**Distance to the site's neighbours and change in volume per atom of point defects in crystals that contain cadmium**

This table gathers calculated distance to the site's neighbours and change in volume per atom for 11 point defects in crystals that contain cadmium. The calculations were done in UPET 0.3.1 with PET-OMat-S.

```
crystal,crystal structure,defect,mean distance to neighbours (Å),change in volume (%)
In2CdO4,spinel,"Ga-doped, cell of 28 atoms",1.9754,-1.77
ZnCdCu4Sn2S8,P-42m,"V-doped, cell of 32 atoms",2.2663,-2.06
Cd3TeSeS,P3m1,16.7% P,2.5057,-1.70
Cd5Te2SeS2,R3m,"As-doped, cell of 30 atoms",2.6019,-1.47
Zn2Cd2SeS3,Pm,16.7% Sb,2.6337,4.98
Cd4Te3Se,Amm2,6.25% Ga,2.6889,-0.73
Cd3SeS2,Cm,16.7% Bi,2.8166,1.93
ZnCdTe2,P3m1,25% In,2.8965,1.73
Zn4CdSe5,R3m,"I-doped, cell of 30 atoms",2.9472,2.13
Cd2SeS,P3m1,11.1% I,3.0450,1.94
CdPbTe2,R-3m,"Sb-doped, cell of 28 atoms",3.1326,-0.20
```

Of the crystals in the table, Sb-doped CdPbTe2 has the largest distance to the site's neighbours, at 3.1326 Å, and Ga-doped In2CdO4 has the smallest distance to the site's neighbours, at 1.9754 Å. Crystals with a larger change in volume per atom mostly have a larger distance to the site's neighbours as well. Not every pair fits. Zn2Cd2SeS3 with 16.7% Sb has a change in volume per atom of 4.98 % and Sb-doped CdPbTe2 one of -0.20 %, so the change in volume per atom of Zn2Cd2SeS3 with 16.7% Sb is larger, but the distance to the site's neighbours of Zn2Cd2SeS3 with 16.7% Sb is smaller: 2.6337 Å, compared with 3.1326 Å for Sb-doped CdPbTe2.